**Computed Young's modulus, longitudinal speed of sound, mean nearest-neighbour distance and transverse speed of sound for a set of crystals of three elements**

The 8 crystals of three elements considered here were each calculated with PET-OMAD-S, using UPET, and their Young's modulus, longitudinal speed of sound, mean nearest-neighbour distance and transverse speed of sound are collected in the table.

```
crystal   structure  Young's modulus (GPa)  longitudinal speed of sound (km/s)  mean nearest-neighbour distance (Å)  transverse speed of sound (km/s)
Si4GeC         P3m1                  144.6                                7.43                               2.1632                               4.2
Ga2CoRu     Heusler                  222.3                                5.58                               2.5286                               2.9
ScZr3Ru4      Im-3m                  208.0                                5.57                               2.7808                               3.0
Ge9Sn4C3       P3m1                   93.2                                4.58                               2.2393                               2.5
K2As4S7        C2/c                   26.3                                3.24                               2.3991                               1.8
NaSbTe2        R-3m                   41.4                                3.12                               3.1057                               1.7
Rb6TeSe2       Immm                   15.8                                2.57                               3.4697                               1.4
CsRbI2       P4/mmm                   11.5                                2.07                               3.7388                               1.1
```

For most pairs of crystals in the table, the one with the higher longitudinal speed of sound has the smaller mean nearest-neighbour distance. One departure from the trend concerns Ga2CoRu and Ge9Sn4C3. With 5.58 km/s against 4.58 km/s, Ga2CoRu has the higher longitudinal speed of sound, but its mean nearest-neighbour distance (2.5286 Å) is larger than that of Ge9Sn4C3 (2.2393 Å). Of all entries, CsRbI2 has the largest mean nearest-neighbour distance and Si4GeC the smallest mean nearest-neighbour distance, at 3.7388 Å and 2.1632 Å respectively.